## Computed volume per atom and maximum zone-centre phonon frequency without LO shift for crystals of space group R32

The volume per atom and maximum zone-centre phonon frequency without LO shift below are computed values. We got them with SevenNet-l3i5+D3(BJ) in SevenNet, for 14 crystals of space group R32.

| crystal | volume per atom (Å³) | max. phonon at Γ, no LO shift (cm⁻¹) |
|---|---|---|
| BaTiAl2O6 | 10.75 | 794 |
| SrZrAl2O6 | 10.21 | 772 |
| BaAl2SnO6 | 11.16 | 771 |
| ZrAl2PbO6 | 10.46 | 762 |
| BaHfAl2O6 | 10.80 | 740 |
| BaAl2PbO6 | 11.39 | 728 |
| YSc2AlO6 | 11.94 | 697 |
| AlInO3 | 10.71 | 688 |
| LuYSc2O6 | 12.37 | 687 |
| LaYSc2O6 | 12.93 | 682 |
| SrY2SnO6 | 15.37 | 657 |
| YGaO3 | 12.24 | 623 |
| Lu2YTiO6 | 13.39 | 611 |
| CdSnO3 | 13.27 | 611 |

Which crystal has the largest volume per atom? That's SrY2SnO6, at 15.37 Å³. The smallest belongs to SrZrAl2O6, at 10.21 Å³. Now compare the maximum zone-centre phonon frequency without LO shift with the volume per atom. A higher maximum zone-centre phonon frequency without LO shift mostly comes with a smaller volume per atom. But look at BaAl2SnO6 and AlInO3. BaAl2SnO6 has the higher maximum zone-centre phonon frequency without LO shift, 771 cm⁻¹ against 688 cm⁻¹. Yet its volume per atom is larger: 11.16 Å³ against 10.71 Å³.